## Table: Debye temperature, elastic constant C13 and bulk modulus for crystals that contain molybdenum

Runs with PET-OMat-S in UPET give the Debye temperature, elastic constant C13 and bulk modulus of 15 crystals that contain molybdenum shown below. The mean atomic mass is not a calculated result. It follows from the formula.

```
crystal      structure  elastic Debye temperature (K)  C13 (GPa)  bulk modulus (GPa)  mean atomic mass (u)
Ag6MoSiO8           R3                            187      48.66                  46                  56.2
TiTa2Mo3        P4/mmm                            210     150.78                 198                 116.3
Ta2VMo3         P4/mmm                            275     159.36                 219                 116.8
Hf3TiMo8         P-4m2                            306     164.11                 197                 112.6
Ti2NiMo         P4/mmm                            326      92.16                 157                  62.6
TaMoN              R3m                            343     205.84                 254                  97.0
TaMo2        CdI2 type                            346     184.14                 232                 124.3
CoMo3           P4/mmm                            372     200.34                 230                  86.7
Co9Mo            P-6m2                            440     104.05                 188                  62.6
Nb3WMo2C3         P3m1                            488     153.68                 240                  76.7
TiCrMoN3          P3m1                            569     212.13                 253                  39.6
TiNbMoC2           R3m                            578     142.48                 225                  52.1
Ti2NbAl12Mo     P4/mmm                            596      57.10                 114                  38.0
MoB           I4_1/amd                            669     199.86                 295                  53.4
Li12MoTeN8       P-4m2                            709      31.56                  78                  19.0
```

- Across the table, bulk moduli and elastic constants C13 mostly rise together.
- Not every pair follows the rule. The bulk modulus of TiNbMoC2 is higher than that of Hf3TiMo8, 225 GPa against 197 GPa, yet its elastic constant C13, 142.48 GPa, is lower than that of Hf3TiMo8, 164.11 GPa.
- Of all entries, TiCrMoN3 has the highest elastic constant C13, 212.13 GPa, and Li12MoTeN8 the lowest, 31.56 GPa.